The following table holds results for 7 crystals that contain bismuth, namely their c-axis thermal expansion coefficient at 300 K, elastic constant C11 and mean nearest-neighbour distance. These were computed with PBEsol in VASP.

| crystal | structure | c-axis thermal expansion coefficient at 300 K (×10⁻⁶/K) | C11 (GPa) | mean nearest-neighbour distance (Å) |
|---|---|---|---|---|
| KSnBi | P6_3mc | 45.88 | 42.79 | 3.1856 |
| LiBiSe2 | R-3m | 27.62 | 83.90 | 2.8293 |
| Sr2CaBi2 | P-3m1 | 26.31 | 48.47 | 3.3314 |
| NaBiS2 | R-3m | 25.99 | 92.38 | 2.8409 |
| Bi2SeO2 | I4/mmm | 19.93 | 164.89 | 2.5043 |
| RbBiS2 | R-3m | 18.09 | 76.34 | 2.9507 |
| PtBi | NiAs type | 6.07 | 155.31 | 2.8054 |

At 164.89 GPa, the elastic constant C11 of Bi2SeO2 is the highest in this set, while KSnBi has the lowest elastic constant C11, 42.79 GPa. As a general tendency, the elastic constant C11 and the mean nearest-neighbour distance move in opposite directions: crystals whose elastic constant C11 is higher usually have a smaller mean nearest-neighbour distance. One exception is Sr2CaBi2 compared with KSnBi: its elastic constant C11 is higher, 48.47 GPa against 42.79 GPa, but its mean nearest-neighbour distance of 3.3314 Å is larger than the 3.1856 Å of KSnBi.